## Effective electron mass and mean nearest-neighbour distance computed for crystals that contain zinc

We calculated the effective electron mass and mean nearest-neighbour distance of 9 crystals that contain zinc with PBEsol, using the unnamed plane-wave code. The results are listed below.

| crystal | electron mass (mₑ) | mean nearest-neighbour distance (Å) |
|---|---|---|
| Zn2TeSe (P2) | 0.1 | 2.52 |
| MgZn2Se2S (Cmc2_1) | 0.2 | 2.38 |
| ZnBe2Cd3Se6 (P1) | 0.1 | 2.34 |
| SrZnTeO (Cmcm) | 0.3 | 2.16 |
| CaMg2ZnCd2O6 (Cm) | 0.2 | 2.02 |
| ScZnGaO4 (R3m) | 0.3 | 1.99 |
| Zn4AsPH2O10 (P1) | 0.4 | 1.56 |
| MgZnC2N4 (P2/m) | 0.6 | 1.47 |
| MgZn2C3N6 (C2/m) | 0.8 | 1.47 |

Crystals with a larger effective electron mass mostly have a smaller mean nearest-neighbour distance. The tendency does not hold for MgZn2Se2S and ZnBe2Cd3Se6. Although MgZn2Se2S has a larger effective electron mass (0.2 mₑ against 0.1 mₑ), its mean nearest-neighbour distance of 2.38 Å is larger than the 2.34 Å of ZnBe2Cd3Se6. Averaged over the 3 crystals that contain selenium, the effective electron mass is 0.1 mₑ. For the rest it is 0.4 mₑ. These results say nothing about whether each crystal can actually be made, and some are known only from calculations.